## Table: band gaps for crystals of space group Fm-3m

This table holds the band gaps for 6 crystals of space group Fm-3m. None of it is measured: the numbers were computed with PBEsol+D3(BJ), using GPAW 26.7.0. We did not relax the structures again here. They come from an earlier relaxation with PBE. No calculation is needed for the mean atomic mass: it follows from the chemical formula.

| crystal | band gap (eV) | mean atomic mass (u) |
|---|---|---|
| Cs2SnI6 | 0.20 | 127 |
| K2CuBiBr6 | 0.54 | 83 |
| K2CuBiCl6 | 0.85 | 56 |
| KLaSn2O6 | 1.01 | 51 |
| NaLaSn2O6 | 1.23 | 50 |
| LiLaSn2O6 | 1.33 | 48 |

Of all the entries, LiLaSn2O6 has the largest band gap, at 1.33 eV, and Cs2SnI6 has the smallest, at 0.20 eV. The order by band gap is the order by mean atomic mass turned upside down, for every crystal in the table. For LiLaSn2O6 1.33 eV, NaLaSn2O6 1.23 eV, KLaSn2O6 1.01 eV, where one element steps down its group, the band gap drops steadily from one member to the next. The band gaps here come from PBEsol+D3(BJ), which usually gives values below the measured ones.